Here are the change in volume per atom and distance to the site's neighbours I calculated for 13 point defects in crystals that contain aluminium, using LDA as implemented in Quantum ESPRESSO.

| crystal | crystal structure | defect | change in volume (%) | mean distance to neighbours (Å) |
|---|---|---|---|---|
| Sc2AlInN4 | P2/m | Mn-doped, −0.5% biaxial strain in the (001) plane, cell of 32 atoms | -1.1 | 2.06 |
| AlIn3As3P | R3m | 16.7% Mg | -0.6 | 2.58 |
| TiAlWC | P-3m1 | 12.5% Zn | -0.2 | 2.88 |
| AlInO3 | R3c | Cd-doped, cell of 40 atoms | 0.1 | 2.26 |
| AlIn3N4 | P3m1 | O-doped, cell of 32 atoms | 0.6 | 2.16 |
| Sc2AlN3 | Cmcm | Ga-doped, cell of 24 atoms | 0.8 | 2.18 |
| Al3Ga3P4N2 | Cm | 16.7% Cd | 1.0 | 2.18 |
| AlCu3 | Fm-3m | Pt-doped, cell of 32 atoms | 1.2 | 2.53 |
| Al7InN8 | P3m1 | 12.5% C | 1.3 | 1.97 |
| AlCuPt2 | P4/mmm | In-doped, cell of 32 atoms | 1.5 | 2.73 |
| LaAlO3 | R-3c | 16.7% N | 1.5 | 1.92 |
| Al2GaInP4 | Pm | 25% Ge | 2.9 | 2.46 |
| AlGa2AsP2 | P3m1 | 25% Sn | 5.7 | 2.62 |

The largest distance to the site's neighbours belongs to TiAlWC with 12.5% Zn and the smallest distance to the site's neighbours belongs to LaAlO3 with 16.7% N, with values of 2.88 Å and 1.92 Å. As far as this table goes, the change in volume per atom shows no clear dependence on the distance to the site's neighbours. Among the crystals that contain nitrogen, of which there are 5, the mean distance to the site's neighbours comes to 2.11 Å. The other crystals have a mean of 2.50 Å.